Each row gives the calculated maximum gap near the Fermi level and maximum atomic spin moment of one of 10 point defects in crystals that contain oxygen (vdW-DF-C09, SIESTA). Before these calculations, the structures were relaxed using r2SCAN.

| crystal | crystal structure | defect | max. gap near the Fermi level (eV) | max. spin moment of an atom (μB) |
|---|---|---|---|---|
| Y2O3 | P-3m1 | 16.7% N | 3.1 | 0.8 |
| K2MoO4 | C2/m | Ba-doped, cell of 28 atoms | 3.5 | 0.6 |
| SiO2 | P3_221 | Al-doped, cell of 27 atoms | 5.6 | 0.2 |
| LiNbO3 | R3c | Cr-doped, cell of 40 atoms | 1.8 | 0.9 |
| HfTi2GeO8 | P3 | 12.5% N | 2.6 | 0.7 |
| ZrHfO4 | P-4m2 | Zr vacancy, cell of 47 atoms | 3.4 | 0.7 |
| ZrHf3O8 | Amm2 | Ta-doped, cell of 24 atoms | 3.8 | 0.7 |
| Li3TaO4 | I-43m | Zn-doped, cell of 32 atoms | 3.2 | 0.4 |
| LuYTa2O8 | C2 | Ir-doped, cell of 24 atoms | 1.5 | 1.0 |
| Ba2ZrPbO6 | I4/m | 16.7% N | 0.9 | 0.7 |

Of all entries, Ir-doped LuYTa2O8 has the largest maximum atomic spin moment, at 1.0 μB, while Al-doped SiO2 has the smallest, at 0.2 μB. Crystals with a larger maximum atomic spin moment mostly have a smaller maximum gap near the Fermi level. Ta-doped ZrHf3O8 goes against this: its maximum atomic spin moment is larger than that of Zn-doped Li3TaO4 (0.7 μB against 0.4 μB), yet its maximum gap near the Fermi level is larger (3.8 eV against 3.2 eV).